Below are 10 crystals that contain bismuth. For each one, the table gives Poisson's ratio, elastic constant C44 and Young's modulus. The values come from PBE calculations in SIESTA 5.4.2.

```
crystal       structure  Poisson's ratio  C44 (GPa)  Young's modulus (GPa)
Cs2InBiBr6        Fm-3m             0.34       2.83                   19.0
AuBi2          fluorite             0.44       5.25                   25.1
InBi        zinc blende             0.32      18.13                   35.8
Mg3Bi        Cu3Au type             0.34      18.88                   39.9
GaBi        zinc blende             0.27      25.55                   50.4
LiBiO3              R-3             0.33      10.25                   57.8
Li2MgBi          P4/mmm             0.18      23.74                   60.4
YBi           rock salt             0.27      19.80                   79.0
SnPbBi2O6           R-3             0.29      31.27                   85.8
CuBiO3             R-3c             0.31      51.87                  108.4
```

AuBi2 has the highest Poisson's ratio, at 0.44. Li2MgBi has the lowest, at 0.18. Crystals with a higher Poisson's ratio mostly have a lower elastic constant C44. The tendency does not hold for CuBiO3 and Li2MgBi. The Poisson's ratio is 0.31 for CuBiO3 and 0.18 for Li2MgBi. The elastic constant C44 is 51.87 GPa for CuBiO3 and 23.74 GPa for Li2MgBi, so higher for CuBiO3.